Listed here are 10 crystals that contain aluminium with their band gaps, calculated with r2SCAN+D3(BJ) in GPAW. All structures were first relaxed with r2SCAN. The mean atomic mass needs no calculation. It follows from the formula.

\begin{tabular}{lrrr}
\hline
crystal & structure & mean atomic mass (u) & band gap (eV) \\
\hline
Al2CS & P-4m2 & 24.5 & 0.8 \\
Al2PN & Pmc2\_1 & 24.7 & 1.0 \\
MgAl2 & I4/mmm & 26.1 & 0.0 \\
AlBAs2 & P-3m1 & 46.9 & 0.0 \\
Al2Ga4As3P3 & Pm & 54.2 & 1.6 \\
AlInAs2 & P-3m1 & 72.9 & 0.0 \\
Al4GaSb5 & Imm2 & 78.6 & 1.3 \\
AlAuSe2 & I-42d & 95.5 & 0.6 \\
AlAuSe2 & R3m & 95.5 & 0.0 \\
Al2GaIn2Sb5 & Cm & 96.2 & 0.8 \\
\hline
\end{tabular}

The mean atomic mass shows no clear trend with the band gap. Crystals that contain gallium (3 of them) have a mean band gap of 1.2 eV, compared with 0.3 eV for the others.